### Calculated maximum atomic spin moment and gap between filled and empty levels of point defects in crystals that contain sulfur

The maximum atomic spin moment and gap between filled and empty levels given here for 6 point defects in crystals that contain sulfur are calculated values, obtained with r2SCAN in VASP.

```
crystal    crystal structure                            defect  max. spin moment of an atom (μB)  gap between filled and empty levels (eV)
ScAl2InS6                 R3        Ge-doped, cell of 40 atoms                               0.2                                      0.10
MgIn4HgS8              F-43m        Au-doped, cell of 56 atoms                               0.2                                      0.00
MgS                 wurtzite                          2.78% As                               0.3                                      0.73
AgGaS2                 I-42d        Ti-doped, cell of 32 atoms                               0.8                                      0.53
ZrSeS2                     –  V-doped, sheet, cell of 32 atoms                               1.3                                      1.18
CdS                 wurtzite                            25% Ti                               1.6                                      0.00
```

No clear relation between the maximum atomic spin moment and the gap between filled and empty levels is apparent in this table.